Young's modulus, Poisson's ratio and transverse speed of sound in crystals that contain silicon

This table covers 7 crystals that contain silicon. For each, it gives the Young's modulus, Poisson's ratio and transverse speed of sound. We calculated them with PET-OMat-S in UPET 0.3.1.

```
crystal,structure,Young's modulus (GPa),Poisson's ratio,transverse speed of sound (km/s)
Mg3ZnSi2,Pn-3m,94,0.23,3.81
Ni4SiGe3,Pmn2_1,144,0.33,2.68
Ti3Si3N8,R3,153,0.37,3.96
V2NiRuSi2,R3m,163,0.33,3.19
Mn4FeRh7Si4,P-43m,166,0.37,2.63
CoPtSi2,Pm,217,0.30,2.96
HfTa2WSi4,Pm,249,0.29,2.94
```

The transverse speed of sound and the Poisson's ratio show no clear relation in this table.